# Data for crystals of space group P-6m2: basal-plane product of resistivity and mean free path, basal-plane Drude plasma energy and density

The table below lists the basal-plane product of resistivity and mean free path, basal-plane Drude plasma energy and density of 7 crystals of space group P-6m2, as I calculated them with PBEsol in VASP.

| crystal | basal-plane product of resistivity and mean free path (×10⁻¹⁶ Ω m²) | basal-plane Drude plasma energy (eV) | density (g/cm³) |
|---|---|---|---|
| TaVSi2 | 17.877 | 3.1 | 6.22 |
| TiMo2CN2 | 14.018 | 3.3 | 7.88 |
| Cu5Sn | 8.295 | 7.9 | 8.69 |
| NiCu5 | 6.210 | 7.3 | 9.33 |
| CoNi2Cu | 5.546 | 6.4 | 9.37 |
| RhRu5 | 4.811 | 8.1 | 12.61 |
| PtRu | 4.523 | 7.7 | 17.30 |

In this table the highest density belongs to PtRu, with 17.30 g/cm³, and the lowest density to TaVSi2, with 6.22 g/cm³. Each step up in basal-plane product of resistivity and mean free path is a step down in density, for every crystal in the table.